Mean nearest-neighbour distance and formation energy for a set of crystals that contain rhodium

For 13 crystals that contain rhodium, the table gives mean nearest-neighbour distance and formation energy. The values come from MACE-MPA-0 calculations that I run in MACE. The column with the mean atomic mass needs no calculation beyond the formula.

| crystal | mean atomic mass (u) | mean nearest-neighbour distance (Å) | formation energy (eV/atom) |
|---|---|---|---|
| YRh (CsCl type) | 95.91 | 2.9789 | -0.85 |
| CdRh2Pb3 (Fmm2) | 156.64 | 2.8765 | -0.09 |
| Zr2Rh (I4/mcm) | 95.12 | 2.8134 | -0.58 |
| Pd3Rh3Bi5Sb (Cm) | 149.55 | 2.7671 | -0.30 |
| Rh2Ir (Immm) | 132.68 | 2.6940 | -0.02 |
| NiAgRh6 (P-6m2) | 98.00 | 2.6833 | 0.19 |
| CuAgRhRu (F-43m) | 93.85 | 2.6742 | 0.56 |
| RhRu (P3m1) | 101.99 | 2.6520 | 0.01 |
| CoRh7Ru6 (P3m1) | 98.98 | 2.6456 | 0.04 |
| CeRh2As2 (P4/nmm) | 99.16 | 2.6126 | -0.93 |
| RhMo2 (fluorite) | 98.27 | 2.5737 | 0.74 |
| RhIrMo6 (Pm-3) | 108.85 | 2.5475 | -0.07 |
| RhRuO4 (P2_1/c) | 44.66 | 1.9755 | -1.07 |

Between the mean nearest-neighbour distance and the formation energy, this table shows no clear relation. CeRh2As2 and RhMo2 have nearly the same mean nearest-neighbour distance, 2.6126 Å and 2.5737 Å, but their formation energy differs clearly: -0.93 eV/atom against 0.74 eV/atom.